Using FLEUR at the WC level, we calculated the band gaps of 6 crystals that contain oxygen. The values are listed below. Before these calculations, all structures were relaxed using r2SCAN. The mean atomic mass needs no calculation, since it follows from the formula alone.

| crystal | structure | band gap (eV) | mean atomic mass (u) |
|---|---|---|---|
| SrCaZr2O6 | P4/mmm | 3.281 | 41 |
| CoPtO2 | R-3m | 0.000 | 72 |
| BaTa2PbO6 | P4/mmm | 0.000 | 80 |
| WO2 | rutile | 0.000 | 72 |
| HfGeO4 | R-3m | 1.596 | 53 |
| HfO2 | P2_1/c | 3.978 | 70 |

There is a general tendency for the band gap to fall as the mean atomic mass rises: a higher mean atomic mass mostly goes with a smaller band gap. The trend does not hold everywhere. Compare HfO2 and SrCaZr2O6, with a mean atomic mass of 70 u and 41 u respectively. Although HfO2 has the higher mean atomic mass, its band gap of 3.978 eV is larger than the 3.281 eV found for SrCaZr2O6.

Band gaps calculated with WC are usually smaller than measured ones.